Below are density of states near the Fermi level, net spin moment per atom and formation energy of 8 crystals that contain scandium. All values were calculated with PBEsol in SIESTA 5.4.2.

```
crystal     structure  DOS within 0.2 eV of the Fermi level (states/eV per atom)  net moment per atom (μB)  formation energy (eV/atom)
ScVHg            I4mm                                                      0.879                     0.236                     −0.1868
ScCrInC         P-6m2                                                      0.774                     0.351                     −0.3186
ScNi3      Cu3Au type                                                      0.954                     0.148                     −0.4203
RbScFeN2        P-4m2                                                      0.706                     0.449                     −0.7436
ScFe2RuO6          R3                                                      0.385                     0.100                     −1.8439
ScTiAl2O6          R3                                                      0.508                     0.100                     −3.1659
ScTiO3           R-3c                                                      0.437                     0.195                     −3.3275
YScTi2O6        P-3m1                                                      0.469                     0.093                     −3.3716
```

A higher density of states near the Fermi level generally goes with a higher formation energy here, though not in every case. Compare YScTi2O6 and ScFe2RuO6. YScTi2O6 has a higher density of states near the Fermi level (0.469 states/eV per atom vs 0.385 states/eV per atom), but its formation energy is lower: −3.3716 eV/atom vs −1.8439 eV/atom.

Of all entries, ScNi3 has the highest density of states near the Fermi level, 0.954 states/eV per atom, and ScFe2RuO6 the lowest density of states near the Fermi level, 0.385 states/eV per atom. Crystals that contain oxygen (4 of them) average 0.450 states/eV per atom in density of states near the Fermi level. The others average 0.828 states/eV per atom.

Whether each crystal can be made is not shown by calculations of this kind, and some are known only on paper.